## Films with (100) faces: ionisation energy, electron affinity and band gap

The table below covers 9 films with (100) faces. For each one it gives the ionisation energy, electron affinity and band gap as I computed them with HSE06 in VASP 6.6.1. Before these calculations, the geometries had already been relaxed with PBE.

| crystal | crystal structure | film | ionisation energy (eV) | electron affinity (eV) | band gap (eV) |
|---|---|---|---|---|---|
| SrZrO3(100) | Pnma | 8.8 Å | 6.778 | 1.750 | 5.027 |
| Li4AgCl5(100) | I4/mmm | 3.7 Å | 7.389 | 2.638 | 4.751 |
| TiO2(100) | I4_1/amd | 7.6 Å | 8.238 | 4.339 | 3.899 |
| GeO2(100) | rutile | 11.2 Å | 9.742 | 6.196 | 3.546 |
| TiSnPb2O6(100) | I4/m | 11.4 Å | 6.687 | 3.561 | 3.126 |
| LaCuSeO(100) | P4/nmm | 8.1 Å | 4.295 | 1.910 | 2.385 |
| Ga2InAs3(100) | I-4m2 | 10.4 Å | 5.234 | 3.871 | 1.363 |
| Mg6SiGeSn(100) | Imm2 | 9.2 Å | 4.019 | 3.143 | 0.876 |
| La2Y3Sc5N10(100) | – | 8 Å, La at the surface | 2.696 | 2.262 | 0.433 |

Crystals with a higher ionisation energy mostly have a larger band gap as well, though not in every case. I'd point to GeO2(100) and SrZrO3(100) as one exception. The ionisation energy is 9.742 eV for GeO2(100) and 6.778 eV for SrZrO3(100), while the band gap is 3.546 eV for GeO2(100) and 5.027 eV for SrZrO3(100), so the band gap of GeO2(100) is smaller despite its higher ionisation energy. SrZrO3(100) and TiSnPb2O6(100) are a good example that a similar ionisation energy doesn't mean a similar band gap. The ionisation energy values are 6.778 eV and 6.687 eV, the band gap values 5.027 eV and 3.126 eV.